# Table of volume per atom and density for crystals with the fluorite structure

The 11 crystals with the fluorite structure in this table are compared by volume per atom and density. The calculations used PET-OMat-S and were run in UPET. The mean atomic mass is not a calculated result. It follows directly from the chemical formula.

```
crystal,volume per atom (Å³),density (g/cm³),mean atomic mass (u)
TiH2,7.2,3.8,16.6
VO2,9.2,5.0,27.6
MgO2,10.6,2.9,18.8
SnO2,11.4,7.3,50.2
CdF2,13.8,6.0,50.1
NiGe2,15.6,7.2,68.0
TiS2,17.7,3.5,37.3
ZrCl2,22.1,4.1,54.0
ZrSe2,24.0,5.7,83.1
AuSb2,27.0,9.0,146.8
SrI2,43.9,4.3,113.8
```

- With some exceptions, the crystals with higher mean atomic masses are also those with larger volumes per atom.
- Compare SnO2 (mean atomic mass 50.2 u, volume per atom 11.4 Å³) with TiS2 (mean atomic mass 37.3 u, volume per atom 17.7 Å³). The mean atomic mass is higher for SnO2, but the volume per atom is smaller, contrary to the tendency.
- The volume per atom ranges from 7.2 Å³ for TiH2 to 43.9 Å³ for SrI2.